For 9 films with (001) faces, the table gives minimum direct gap and mean nearest-neighbour distance. The values come from r2SCAN calculations run in VASP 6.6.1.

| crystal | crystal structure | film | minimum direct gap (eV) | mean nearest-neighbour distance (Å) |
|---|---|---|---|---|
| MgTi2O5(001) | Cmcm | 5.0 Å | 3.5 | 1.8150 |
| TiO2(001) | C2/m | 18.8 Å | 3.2 | 1.8564 |
| BaO2(001) | I4/mmm | 6.8 Å | 3.0 | 1.8810 |
| LiScO2(001) | P4_12_12 | 4.9 Å | 3.7 | 1.9005 |
| CdO(001) | rock salt | 4.7 Å | 1.7 | 2.3506 |
| GaAs(001) | Pa-3 | 7.1 Å | 1.9 | 2.4238 |
| RhAsTe(001) | P2_13 | 15.4 Å | 0.4 | 2.5063 |
| KSbS2(001) | C2/c | 5.8 Å | 1.7 | 2.6017 |
| YbTe(001) | rock salt | 15.6 Å | 1.9 | 3.1140 |

The minimum direct gap is largest for LiScO2(001) and smallest for RhAsTe(001), at 3.7 eV and 0.4 eV respectively. As a rule, the entries with a larger minimum direct gap are those with a smaller mean nearest-neighbour distance. Compare LiScO2(001) with TiO2(001). LiScO2(001) has the larger minimum direct gap, 3.7 eV against 3.2 eV, and still its mean nearest-neighbour distance of 1.9005 Å is larger than the 1.8564 Å of TiO2(001).